Elastic constant C44 and Young's modulus in crystals of three elements

This table covers 9 crystals of three elements. For each, it gives the elastic constant C44 and Young's modulus. We calculated them with MACE-MPA-0 in MACE.

```
crystal                    C44 (GPa)  Young's modulus (GPa)
SnPbO3 (cubic perovskite)      72.43                    195
Sr5TeSe4 (I4/m)                20.59                     64
Fe2CoNi (I-4m2)               112.48                    113
HfWN2 (P-6)                    85.10                    140
SiGe2Pb3 (P3m1)                11.88                     37
Fe5Co3Pt2 (P4/mmm)            119.73                    220
Mg3Ni3P4 (P-43m)               27.51                     72
ScInN2 (P4/nmm)               116.01                    254
LiMg2Zn (Heusler)              40.81                     57
```

- Fe5Co3Pt2 has the highest elastic constant C44 in the table, 119.73 GPa. SiGe2Pb3 has the lowest, 11.88 GPa.
- The elastic constant C44 and the Young's modulus tend to rise together. A higher elastic constant C44 usually goes with a higher Young's modulus.
- Fe2CoNi and SnPbO3 go against this trend. Fe2CoNi has the higher elastic constant C44 of the two, 112.48 GPa against 72.43 GPa. Yet its Young's modulus is lower: 113 GPa against 195 GPa.